## Calculated effective hole mass and effective electron mass across crystals that contain yttrium

Covered here: 13 crystals that contain yttrium, each with its effective hole mass and effective electron mass as calculated by PBEsol in VASP 6.6.1.

| crystal | structure | hole mass (mₑ) | electron mass (mₑ) |
|---|---|---|---|
| LuYAl2O6 | P2_1/c | 1.162 | 0.38 |
| Y2ScInN4 | Cm | 0.565 | 0.37 |
| Y2SnPbO6 | R32 | 2.647 | 4.43 |
| Y2CdSe4 | P3m1 | 1.562 | 0.77 |
| Y3AlInN5 | Imm2 | 0.502 | 0.31 |
| Y3ScIn2N6 | Pmmm | 0.259 | 0.10 |
| YV2AlO8 | I-4 | 1.632 | 3.14 |
| Y3Sc3Ta2O14 | C2 | 1.760 | 1.30 |
| YGa2N3 | I-4m2 | 0.895 | 0.18 |
| YTaS4 | P2/c | 0.414 | 1.29 |
| YScAl4N6 | Pm | 0.425 | 0.32 |
| Y3Al4N7 | C2/m | 0.595 | 0.35 |
| Y2ScBiO6 | R3 | 5.601 | 3.92 |

Among all entries, Y2SnPbO6 shows the largest effective electron mass (4.43 mₑ) and Y3ScIn2N6 the smallest (0.10 mₑ). As a rule, though not always, the entries with a larger effective electron mass also show a larger effective hole mass. Consider YTaS4 and YGa2N3. Although the effective electron mass of YTaS4 is larger (1.29 mₑ against 0.18 mₑ), its effective hole mass is smaller: 0.414 mₑ against 0.895 mₑ. Crystals that contain oxygen, 5 in all, reach a mean effective electron mass of 2.63 mₑ. The remaining ones come to 0.46 mₑ.